**Net spin moments per atom of crystals of three elements**

In this exercise we look at 8 crystals of three elements. Their net spin moments per atom were calculated with LDA, using CP2K, and are listed in the table. Before these calculations, the structures had been relaxed with another method, PBE. Only the formula is needed for the mean atomic mass, so it does not depend on the calculations.

| crystal | structure | mean atomic mass (u) | net moment per atom (μB) |
|---|---|---|---|
| LaCrO3 | P6_3/mmc | 48 | 0.60 |
| VCo2Si | Heusler | 49 | 0.70 |
| MgFe2O4 | spinel | 29 | 1.38 |
| MnZnTe2 | Cm | 94 | 0.00 |
| Fe2SiGe | P2_1 | 53 | 0.51 |
| MnFe2Ni3 | Pmma | 57 | 1.73 |
| TiVO4 | Pmn2_1 | 27 | 0.16 |
| CsMnF3 | cubic perovskite | 49 | 1.00 |

Of all the crystals listed, MnFe2Ni3 has the largest net spin moment per atom (1.73 μB) and MnZnTe2 the smallest (0.00 μB). Comparing the net spin moment per atom with the mean atomic mass does not reveal any clear pattern here. Averaged over the 3 crystals that contain iron, the net spin moment per atom is 1.21 μB, compared with 0.49 μB for the rest.